### Calculated values of formation energies for crystals of three elements

The table lists the formation energies of 10 crystals of three elements, which we calculate with PBEsol in VASP 6.6.1. The formula alone gives the mean atomic mass, so this column is not a calculated result.

\begin{tabular}{lrrr}
\hline
crystal & structure & formation energy (eV/atom) & mean atomic mass (u) \\
\hline
MgZn5O6 & R3 & -1.6958 & 37.3 \\
Mn3InO6 & R3 & -1.6235 & 37.6 \\
ScInS2 & R3m & -1.3297 & 56.0 \\
MoSe3O12 & P4 & -0.6576 & 32.8 \\
ZnHgS2 & R3m & -0.4583 & 82.5 \\
ZnHgSe2 & Pmn2\_1 & -0.4169 & 106.0 \\
Ta3Co7W3 & R3m & -0.1865 & 115.9 \\
Al4NiAg3 & R3 & -0.1739 & 61.3 \\
Ga6Sb5As & P3m1 & -0.1344 & 91.8 \\
ZnSnSb2 & I-42d & -0.0175 & 106.9 \\
\hline
\end{tabular}

We see formation energy and mean atomic mass move together in most rows: a crystal with a higher formation energy usually has a higher mean atomic mass. MoSe3O12 and Mn3InO6 go against this tendency. The formation energy of MoSe3O12 is higher (-0.6576 eV/atom against -1.6235 eV/atom), yet its mean atomic mass is lower (32.8 u against 37.6 u).

The mean formation energy comes to -1.3256 eV/atom for the 3 crystals that contain oxygen and to -0.3882 eV/atom for the others. ZnSnSb2 has the highest formation energy in the table, -0.0175 eV/atom, and MgZn5O6 has the lowest formation energy, -1.6958 eV/atom.